Calculations with HSE06 in VASP 6.6.1 provided the band gaps of the 8 crystals that contain beryllium in the table. All crystal structures were relaxed beforehand with PBEsol. Mean atomic masses were computed from the formula of each crystal and are not results of the calculations.

```
crystal               mean atomic mass (u)  band gap (eV)
BeCd4Te5 (R3m)                         110          1.777
BeCd2Te3 (Imm2)                        103          2.129
Zn2BeHgTe2Se2 (Pmm2)                    94          1.189
ZnBe3Se4 (P3m1)                         51          3.536
TiBe (CsCl type)                        28          0.000
BeSiP2 (R3m)                            25          0.871
KBe2BO3F2 (R32)                         17          8.061
Be2C (antifluorite)                     10          1.924
```

The band gap and the mean atomic mass show no systematic relation here. With 8.061 eV, the band gap of KBe2BO3F2 is the largest in the set. With 0.000 eV, that of TiBe is the smallest.